Gold-doped crystals that contain oxygen compared by change in volume per atom, distance to the site's neighbours and gap between filled and empty levels

For 10 gold-doped crystals that contain oxygen, the change in volume per atom, distance to the site's neighbours and gap between filled and empty levels given here were calculated with r2SCAN, using VASP.

| crystal | crystal structure | defect | change in volume (%) | mean distance to neighbours (Å) | gap between filled and empty levels (eV) |
|---|---|---|---|---|---|
| Mg2ZnO3 | P-6m2 | Au-doped, cell of 48 atoms | 1.62 | 2.284 | 0.83 |
| MgSiO3 | C2/c | Au-doped, cell of 40 atoms | 4.36 | 2.304 | 0.88 |
| MnGeO3 | R-3 | Au-doped, cell of 40 atoms | 1.21 | 2.373 | 0.00 |
| WO3 | P4/nmm | Au-doped, cell of 32 atoms | -0.66 | 1.950 | 0.00 |
| AlCuO2 | R-3m | Au-doped, cell of 28 atoms | 5.37 | 2.173 | 0.72 |
| GaAgO2 | R-3m | Au-doped, cell of 28 atoms | 0.12 | 2.046 | 1.03 |
| SnO2 | P4_2/mnm | Au-doped, cell of 24 atoms | 0.82 | 2.078 | 0.00 |
| ZnGeO3 | R-3 | Au-doped, cell of 40 atoms | 2.40 | 2.160 | 0.00 |
| NiCO3 | R-3c | Au-doped, cell of 40 atoms | 3.81 | 2.270 | 0.00 |
| AgSbO3 | Fd-3m | Au-doped, cell of 40 atoms | -0.03 | 2.567 | 0.53 |

Comparing the change in volume per atom with the gap between filled and empty levels across the table reveals no evident trend.